For this sheet I ran PET-MAD-S 1.6 calculations in UPET on 15 crystals that contain silver. The table gives the resulting density, mean nearest-neighbour distance and formation energy. I obtained the mean atomic mass from the formula of each crystal, not from the calculations.

```
crystal,mean atomic mass (u),density (g/cm³),mean nearest-neighbour distance (Å),formation energy (eV/atom)
AgSnF6 (P-1),43,4.843,1.993,-2.14
Cs2AgPdF6 (Fm-3m),59,5.747,2.309,-2.16
Ag2S (Pn-3m),83,5.153,2.349,-0.08
Ag2GePbS4 (Aem2),78,5.228,2.362,-0.30
Zn4In2CuAgSe8 (Amm2),81,5.499,2.476,-0.69
SrAgSeF (P4/nmm),73,5.995,2.643,-2.28
NaCuAg2I4 (P-42m),101,4.829,2.729,-0.65
AlAgTe2 (Pm),98,5.821,2.734,-0.07
AgPt3 (Cu3Au type),173,18.360,2.809,0.01
InCuAg2 (Pmm2),99,9.724,2.830,0.02
NbAg7 (Im-3m),106,10.021,2.836,0.32
MgAg (CsCl type),66,6.106,2.858,-0.22
InAg6Bi (Pmm2),121,10.311,2.943,0.03
Ag12Sn3Sb (Fmm2),111,9.661,2.952,0.03
La2MgInAg4 (P4/mmm),106,7.504,3.118,-0.33
```

- In most cases, the crystal with the higher density also has the larger mean nearest-neighbour distance.
- The tendency does not hold for Cs2AgPdF6 and NaCuAg2I4: although the density of Cs2AgPdF6 (5.747 g/cm³) is higher than that of NaCuAg2I4 (4.829 g/cm³), the mean nearest-neighbour distance of Cs2AgPdF6 (2.309 Å) is smaller than that of NaCuAg2I4 (2.729 Å).
- For AgSnF6 the density is 4.843 g/cm³, for NaCuAg2I4 it is 4.829 g/cm³, nearly the same value. The mean nearest-neighbour distance, in contrast, is 1.993 Å for AgSnF6 and 2.729 Å for NaCuAg2I4.